Sheets that contain oxygen, electron affinity, minimum direct gap and ionisation energy

Here are electron affinity, minimum direct gap and ionisation energy for 7 sheets that contain oxygen. All values come from PBE calculations run in CP2K. Before these calculations, all structures had been relaxed with rev-vdW-DF2.

| crystal | form | electron affinity (eV) | minimum direct gap (eV) | ionisation energy (eV) |
|---|---|---|---|---|
| NiPtO4 | 2 layers | 6.8 | 0.51 | 7.3 |
| WBr2O2 | 2 layers | 6.1 | 0.81 | 6.8 |
| WO2 | parallel, O over a hollow | 5.1 | 1.73 | 6.3 |
| SnPbO2 | 2 layers | 2.9 | 1.95 | 4.2 |
| WO2F2 | single layer | 6.8 | 3.02 | 8.8 |
| CdMoTeO6 | 2 layers | 4.9 | 3.17 | 8.0 |
| HfSnO3 | 2 layers | 2.3 | 3.49 | 5.0 |

There is a general tendency for a larger electron affinity to come with a higher ionisation energy. WBr2O2 and CdMoTeO6 don't fit this. The electron affinity of WBr2O2 is larger (6.1 eV vs. 4.9 eV), but its ionisation energy of 6.8 eV is lower than the 8.0 eV of CdMoTeO6. Splitting the table: the 3 crystals that contain tungsten average 6.0 eV in electron affinity, the rest 4.2 eV.